Calculations with PBE+U in VASP 6.6.1 provided the volume per atom and formation energy of 8 crystals that contain boron, which are listed in the table below. Unlike the other columns, the mean atomic mass is obtained from the formula rather than from the calculations.

| crystal | structure | volume per atom (Å³) | mean atomic mass (u) | formation energy (eV/atom) |
|---|---|---|---|---|
| Gd2WBC | P4_2/mnm | 17.8 | 104.23 | -0.23 |
| Gd2Dy2Ni13B4 | Cmmm | 13.5 | 68.85 | -0.37 |
| EuTmB12 | P4/mmm | 10.0 | 32.19 | -0.41 |
| Mn3BPO7 | Cm | 12.4 | 26.55 | -2.51 |
| Na2Fe2B2O7 | P-31c | 13.2 | 22.41 | -2.24 |
| Na2Mn2B2O7 | Cc | 12.5 | 22.27 | -2.28 |
| LiNiBO3 | Cc | 9.6 | 20.74 | -2.22 |
| MnB4O7 | Pmn2_1 | 8.3 | 17.51 | -2.67 |

The highest formation energy in the table belongs to Gd2WBC (-0.23 eV/atom), the lowest to MnB4O7 (-2.67 eV/atom). The formation energy and the mean atomic mass tend to rise together: where the formation energy is higher, the mean atomic mass is mostly higher too.

The trend does not hold for LiNiBO3 and Mn3BPO7. Although the formation energy of LiNiBO3 is higher, at -2.22 eV/atom compared with -2.51 eV/atom, its mean atomic mass is lower: 20.74 u against 26.55 u. Splitting the table by whether the crystals contain oxygen gives a mean formation energy of -2.38 eV/atom for those 5 and -0.34 eV/atom for the rest.